**Density and lattice parameter a for crystals of the CsCl type**

I calculated the density and lattice parameter a of 13 crystals of the CsCl type with PBEsol+D3(BJ)+ATM, using GPAW 26.7.0, and put the results in the table below. I didn't compute the mean atomic mass. It is simply worked out from the formula.

| crystal | mean atomic mass (u) | density (g/cm³) | a (Å) |
|---|---|---|---|
| AlCu | 45.3 | 5.96 | 2.93 |
| TiRh | 75.4 | 8.82 | 3.05 |
| AlRu | 64.0 | 8.22 | 2.96 |
| TlI | 165.6 | 8.26 | 4.05 |
| TiCo | 53.4 | 7.20 | 2.91 |
| AlIr | 109.6 | 13.89 | 2.97 |
| AlRh | 64.9 | 8.33 | 2.96 |
| TaRu | 141.0 | 15.40 | 3.12 |
| TiNi | 53.3 | 6.93 | 2.95 |
| AlNi | 42.8 | 6.19 | 2.84 |
| AlAu | 112.0 | 11.88 | 3.15 |
| TiPd | 77.1 | 8.56 | 3.10 |
| MnRh | 78.9 | 9.92 | 2.98 |

I see a tendency for a higher mean atomic mass to come with a higher density, with a few entries that don't follow it. It doesn't hold for every pair. For TlI I get a mean atomic mass of 165.6 u and a density of 8.26 g/cm³, for MnRh a mean atomic mass of 78.9 u and a density of 9.92 g/cm³, so TlI has the higher mean atomic mass but its density is lower. I would explain the lower density of TlI by the space its atoms need. The volume per atom is 33.32 Å³, compared with 13.21 Å³ in MnRh, which outweighs the heavier atoms. TaRu has the highest density in the table at 15.40 g/cm³, and AlCu has the lowest density at 5.96 g/cm³.